Effective hole mass, minimum direct gap and effective electron mass of crystals of space group I-4

The table lists effective hole mass, minimum direct gap and effective electron mass for 7 crystals of space group I-4. All values were calculated with HSE06 in VASP 6.6.1. Before these calculations, all structures had been relaxed with r2SCAN.

\begin{tabular}{lrrr}
\hline
crystal & hole mass (mₑ) & minimum direct gap (eV) & electron mass (mₑ) \\
\hline
CuAu2PS4 & 0.71 & 1.572 & 0.2 \\
ZnCuAgGeS4 & 0.43 & 1.581 & 0.2 \\
MgCu2GeTe4 & 0.21 & 0.819 & 0.2 \\
CdCu2GeTe4 & 0.15 & 0.553 & 0.2 \\
ZnCuAgSiS4 & 0.56 & 2.407 & 0.2 \\
CuAg2PS4 & 0.84 & 2.519 & 0.2 \\
TiZnCuAgS4 & 1.45 & 2.022 & 1.4 \\
\hline
\end{tabular}

The minimum direct gap of CuAg2PS4 is 2.519 eV, the largest here. The minimum direct gap of CdCu2GeTe4 is 0.553 eV, the smallest here. There is a tendency here. Crystals with a larger minimum direct gap usually have a larger effective hole mass. ZnCuAgGeS4 goes against this: its minimum direct gap is larger than that of CuAu2PS4 (1.581 eV against 1.572 eV), yet its effective hole mass is smaller (0.43 mₑ against 0.71 mₑ).